## Calculated electron affinity and effective hole mass of sheets that contain germanium

Here 6 sheets that contain germanium are set out with their electron affinity and effective hole mass. None of these figures is measured: each was computed with r2SCAN+rVV10 in VASP 6.6.1.

```
crystal             form  electron affinity (eV)  hole mass (mₑ)
GeSnS3      single layer                   3.632             1.8
GeBi2Te4    single layer                   4.166             0.7
GeBiSbTe4   single layer                   4.178             0.5
GeO             5 layers                   3.874             1.3
GeSnSb4Te8  single layer                   4.192             0.4
GeH             2 layers                   3.553             0.1
```

The electron affinity is largest for GeSnSb4Te8 (4.192 eV) and smallest for GeH (3.553 eV). Setting the effective hole mass against the electron affinity, we find no consistent pattern in these crystals.